Results for crystals of space group I-42m: formation energy, longitudinal speed of sound and elastic constant C44

Below are the formation energy, longitudinal speed of sound and elastic constant C44 of 11 crystals of space group I-42m. They were calculated with UPET 0.3.1, using PET-OMAD-S.

| crystal | formation energy (eV/atom) | longitudinal speed of sound (km/s) | C44 (GPa) |
|---|---|---|---|
| Al4As3P | -0.46 | 5.963 | 49.1 |
| Al4SbAs2P | -0.37 | 5.615 | 47.7 |
| Ga4AsP3 | -0.38 | 5.407 | 56.5 |
| Al4Sb3As | -0.19 | 4.795 | 39.5 |
| Ga4SbAs2P | -0.27 | 4.700 | 51.8 |
| In4As3P | -0.20 | 4.113 | 36.2 |
| Ag3AsS4 | -0.07 | 3.979 | 18.4 |
| Cu2HgSiSe4 | -0.28 | 3.923 | 32.7 |
| In4SbAs3 | -0.16 | 3.852 | 33.2 |
| Cu3SbTe4 | 0.00 | 3.529 | 23.9 |
| Cu2HgBr4 | -0.44 | 2.097 | 7.5 |

Ga4AsP3 had the highest elastic constant C44 in the table (56.5 GPa), and Cu2HgBr4 had the lowest elastic constant C44 (7.5 GPa). As a tendency, the elastic constant C44 was higher for crystals with a higher longitudinal speed of sound. Against this tendency, the elastic constant C44 of Al4As3P (49.1 GPa) was lower than that of Ga4AsP3 (56.5 GPa), even though its longitudinal speed of sound was higher (5.963 km/s against 5.407 km/s). Of the entries, 5 contain phosphorus. Their mean elastic constant C44 was 48.3 GPa, compared with 25.9 GPa for the others.